Lattice parameter b and mean nearest-neighbour distance across a set of crystals of space group Cmm2 that contain sulfur

The following table summarises calculated lattice parameter b and mean nearest-neighbour distance for 11 crystals of space group Cmm2 that contain sulfur, obtained with PBEsol in VASP 6.6.1.

```
crystal       b (Å)  mean nearest-neighbour distance (Å)
Cu8Te3SeS4  11.8089                               2.3700
Cs4SnTe2S2  10.6776                               3.0383
SiGeSn2S8    8.3411                               2.3444
Zn3CdTe2S2   8.3080                               2.4530
Li2VSeS      8.2507                               2.4139
TiVW2S8      8.1776                               2.3166
BeCd3Se2S2   8.1363                               2.3187
TaCu3Se2S2   7.9368                               2.3432
NbCu3Se2S2   7.9234                               2.3408
VCu3Se2S2    7.8087                               2.2591
FeCu3Se2S2   7.7340                               2.2572
```

Of the crystals listed, Cs4SnTe2S2 has the largest mean nearest-neighbour distance (3.0383 Å), while the smallest mean nearest-neighbour distance belongs to FeCu3Se2S2 (2.2572 Å). Sorting the crystals by lattice parameter b reveals a general tendency for the mean nearest-neighbour distance to be larger where the lattice parameter b is larger.

A counterexample is provided by Cu8Te3SeS4, whose lattice parameter b of 11.8089 Å is larger than the 8.3080 Å of Zn3CdTe2S2, while its mean nearest-neighbour distance of 2.3700 Å is smaller than that of Zn3CdTe2S2, which is 2.4530 Å. For VCu3Se2S2 2.2591 Å, NbCu3Se2S2 2.3408 Å, TaCu3Se2S2 2.3432 Å, each step down the group of the varying element raises the mean nearest-neighbour distance. It should be kept in mind that such calculations say nothing about whether each of these crystals can be made. Some are known only on paper.